### Table of density of states near the Fermi level and Fermi velocity for crystals of space group P3m1 that contain nitrogen

We calculate the density of states near the Fermi level and Fermi velocity of 12 crystals of space group P3m1 that contain nitrogen with PBEsol, using Quantum ESPRESSO, and collect the results below. These calculations use structures previously relaxed with PBE. The mean atomic mass column reflects the formula of each crystal, not a computed value.

```
crystal  DOS within 0.2 eV of the Fermi level (states/eV per atom)  mean Fermi velocity (×10⁵ m/s)  mean atomic mass (u)
GaInSbN                                                       0.21                           4.386                  80.1
ZrTaCN                                                        0.22                           5.363                  74.5
TaNbN2                                                        0.25                           3.286                  75.5
TiWN                                                          0.42                           5.246                  81.9
CrWN2                                                         0.46                           2.642                  66.0
HgMoSbN                                                       0.50                           4.566                 108.1
RuWN2                                                         0.60                           3.547                  78.2
WMoN2                                                         0.67                           3.529                  77.0
AlWN2                                                         0.68                           2.406                  59.7
CrFeCN                                                        0.70                           2.373                  33.5
ZrTaN2                                                        0.71                           2.897                  75.0
RuMoN2                                                        0.75                           2.083                  56.3
```

Crystals with a higher Fermi velocity mostly have a higher mean atomic mass as well. The trend fails for ZrTaCN against RuWN2: ZrTaCN leads in Fermi velocity (5.363 ×10⁵ m/s against 3.547 ×10⁵ m/s), but its mean atomic mass is lower (74.5 u against 78.2 u).

Whether all of these crystals can be made lies outside what these calculations show, and some of them exist only on paper.